Crystals of space group I-4 compared by band gap and mean nearest-neighbour distance

The rows hold 9 crystals of space group I-4. Their band gap and mean nearest-neighbour distance are calculated values, obtained with PBE+D3(BJ) in GPAW. The mean atomic mass is not a calculated result. It follows from the formula.

```json
[
  {"crystal": "GaInAg2Te4", "mean atomic mass (u)": 114, "band gap (eV)": 0.27, "mean nearest-neighbour distance (Å)": 2.6925},
  {"crystal": "GaInCu2S4", "mean atomic mass (u)": 55, "band gap (eV)": 0.42, "mean nearest-neighbour distance (Å)": 2.3192},
  {"crystal": "GaInCu2Se4", "mean atomic mass (u)": 78, "band gap (eV)": 0.00, "mean nearest-neighbour distance (Å)": 2.4366},
  {"crystal": "BAsO4", "mean atomic mass (u)": 25, "band gap (eV)": 4.35, "mean nearest-neighbour distance (Å)": 1.5186},
  {"crystal": "Si4PbC5", "mean atomic mass (u)": 38, "band gap (eV)": 1.94, "mean nearest-neighbour distance (Å)": 1.9223},
  {"crystal": "Ga2HgS4", "mean atomic mass (u)": 67, "band gap (eV)": 1.67, "mean nearest-neighbour distance (Å)": 2.3472},
  {"crystal": "Ga2HgSe4", "mean atomic mass (u)": 94, "band gap (eV)": 0.99, "mean nearest-neighbour distance (Å)": 2.4758},
  {"crystal": "Si4SnC5", "mean atomic mass (u)": 29, "band gap (eV)": 1.64, "mean nearest-neighbour distance (Å)": 1.9133},
  {"crystal": "GaInCu2Te4", "mean atomic mass (u)": 103, "band gap (eV)": 0.28, "mean nearest-neighbour distance (Å)": 2.5985}
]
```

GaInAg2Te4 has the largest mean nearest-neighbour distance in the table, 2.6925 Å. BAsO4 has the smallest mean nearest-neighbour distance, 1.5186 Å. Every crystal holds the same rank in mean nearest-neighbour distance as in mean atomic mass.